Crystals that contain potassium: density, volume per atom and minimum direct gap

We calculated the density, volume per atom and minimum direct gap of 10 crystals that contain potassium with revPBE, using SIESTA 5.4.2, and list them in the table.

| crystal | density (g/cm³) | volume per atom (Å³) | minimum direct gap (eV) |
|---|---|---|---|
| K3P (P6_3/mmc) | 1.63 | 37.679 | 0.4 |
| K4ZnP2 (R-3m) | 1.89 | 35.547 | 1.1 |
| KCO2 (Pbam) | 2.17 | 15.902 | 2.8 |
| K4HgAs2 (R-3m) | 3.06 | 39.344 | 0.9 |
| CsKF2 (R-3m) | 3.53 | 24.691 | 5.8 |
| KNbO3 (R3m) | 4.33 | 13.814 | 3.4 |
| KNbO3 (Amm2) | 4.34 | 13.774 | 3.1 |
| KLaTe2 (R-3m) | 4.37 | 41.132 | 2.2 |
| KBiS2 (R-3m) | 4.45 | 29.119 | 1.8 |
| KLiTa2O6 (R3) | 6.42 | 13.039 | 2.7 |

Crystals with a larger volume per atom tend to have a smaller minimum direct gap. One exception is CsKF2, which has a larger volume per atom than KLiTa2O6 (24.691 Å³ against 13.039 Å³) but a larger minimum direct gap (5.8 eV against 2.7 eV). Of the crystals in the table, CsKF2 has the largest minimum direct gap, at 5.8 eV, while K3P has the smallest, at 0.4 eV.